What follows are the calculated volume per atom, formation energy and density of 12 crystals of space group Cmmm that contain oxygen. The method was MACE-MPA-0, and the program was MACE 0.3.16. Unlike the other columns, the mean atomic mass is not a calculated value. It is read off the formula.

| crystal | volume per atom (Å³) | formation energy (eV/atom) | mean atomic mass (u) | density (g/cm³) |
|---|---|---|---|---|
| Bi2O5 | 17.9 | -0.745 | 71 | 6.6 |
| ZnHgO2 | 16.0 | -0.910 | 74 | 7.7 |
| Ba2SrSn3O9 | 14.4 | -2.332 | 57 | 6.6 |
| Sr3ZrSn2O9 | 14.2 | -2.682 | 49 | 5.7 |
| ZrGe3Sn2O9 | 14.1 | -1.590 | 46 | 5.4 |
| Sr2CaTa3O9 | 13.3 | -2.983 | 60 | 7.5 |
| La3Sc2TiO9 | 13.1 | -3.480 | 47 | 5.9 |
| SiPb3O8 | 12.8 | -1.351 | 65 | 8.4 |
| HfNb3O8 | 12.4 | -2.838 | 49 | 6.5 |
| NbRuO4 | 11.7 | -1.907 | 43 | 6.1 |
| IrRuO4 | 11.0 | -1.063 | 60 | 9.0 |
| MgAs2O6 | 10.2 | -1.620 | 30 | 4.9 |

The mean atomic mass and the density mostly move together. A higher mean atomic mass usually comes with a higher density. The tendency does not hold for Bi2O5 and IrRuO4. Of the two, Bi2O5 has the higher mean atomic mass, at 71 u compared with 60 u. But its density of 6.6 g/cm³ is lower than the 9.0 g/cm³ of IrRuO4. Bi2O5 is built from heavier atoms than IrRuO4. Even so, its density is lower. Each atom in Bi2O5 has 17.9 Å³ of room, while in IrRuO4 it has only 11.0 Å³. Because density is mass per volume, the looser packing decides the outcome. One more pair runs against the pattern, Sr3ZrSn2O9 and NbRuO4. Of the two, Sr3ZrSn2O9 has the higher mean atomic mass, 49 u against 43 u. Its density is still lower, at 5.7 g/cm³ compared with 6.1 g/cm³ for NbRuO4. The atoms of Sr3ZrSn2O9 are heavier than those of NbRuO4, yet Sr3ZrSn2O9 is the less dense of the two. The reason is space. Each atom in Sr3ZrSn2O9 takes up 14.2 Å³, against 11.7 Å³ in NbRuO4. Density is mean atomic mass divided by volume per atom, so the extra room outweighs the extra mass. The density spans a range from 4.9 g/cm³ for MgAs2O6 to 9.0 g/cm³ for IrRuO4.